The table collects the calculated maximum atomic spin moment and mean nearest-neighbour distance of 6 crystals of three elements, obtained with LDA as implemented in VASP.

```
crystal            max. spin moment of an atom (μB)  mean nearest-neighbour distance (Å)
Al2CoO4 (spinel)                              2.437                                 1.90
ZnCoO2 (P3m1)                                 2.181                                 1.91
MnCoSi (Pnma)                                 1.971                                 2.27
VOF (R-3)                                     1.861                                 1.94
Co3Pd3Sb2 (P4mm)                              0.832                                 2.60
TiCo2Sn (Heusler)                             0.756                                 2.57
```

Values of the mean nearest-neighbour distance range from 1.90 Å for Al2CoO4 to 2.60 Å for Co3Pd3Sb2. In most cases, the mean nearest-neighbour distance is smaller where the maximum atomic spin moment is larger. The tendency does not hold for MnCoSi and VOF. With a maximum atomic spin moment of 1.971 μB, MnCoSi exceeds VOF (1.861 μB), but its mean nearest-neighbour distance, 2.27 Å, is larger than that of VOF, 1.94 Å.